Results for crystals of space group I4/mmm: density of states near the Fermi level, density and volume per atom

The following table gives calculated values of the density of states near the Fermi level, density and volume per atom for 17 crystals of space group I4/mmm. All calculations were carried out with LDA in the unnamed code.

```
crystal	DOS within 0.2 eV of the Fermi level (states/eV per atom)	density (g/cm³)	volume per atom (Å³)
Sn	0.515	7.667	25.7
Hg3TeS2	0.407	9.927	22.1
Mg	0.425	1.868	21.6
Cd3TeS2	0.155	6.781	21.6
Hf2CS2	0.137	7.416	19.4
LaPd2As2	0.313	8.981	18.5
Hf2Zn	0.801	12.698	18.4
Sn2CS2	0.280	6.036	17.3
ThPd2Si2	0.450	9.723	17.1
InNi4Sn2Sb	0.614	8.763	16.8
Nb8Cr	1.323	8.922	16.4
HfAl3	0.282	6.609	16.3
InCo4Sn2Sb	0.781	9.153	16.1
Ba2IrO4	0.477	8.669	14.5
As2SeO2	0.063	6.369	13.6
Al3Ru2	0.263	7.146	13.2
P2SeO2	0.132	4.807	11.9
```

The density ranged from 1.868 g/cm³ for Mg to 12.698 g/cm³ for Hf2Zn. Where the density was higher, the density of states near the Fermi level was mostly higher too. An exception was found in Hf2CS2 and Mg. Although the density was higher for Hf2CS2 (7.416 g/cm³) than for Mg (1.868 g/cm³), the density of states near the Fermi level of Hf2CS2 was lower: 0.137 states/eV per atom against 0.425 states/eV per atom. Similarly, Hg3TeS2 showed a higher density than InNi4Sn2Sb (9.927 g/cm³ and 8.763 g/cm³, respectively) and nevertheless a density of states near the Fermi level that was lower (0.407 states/eV per atom and 0.614 states/eV per atom). The crystals InNi4Sn2Sb and Nb8Cr had nearly the same density, 8.763 g/cm³ and 8.922 g/cm³, but clearly different values of the density of states near the Fermi level: 0.614 states/eV per atom and 1.323 states/eV per atom.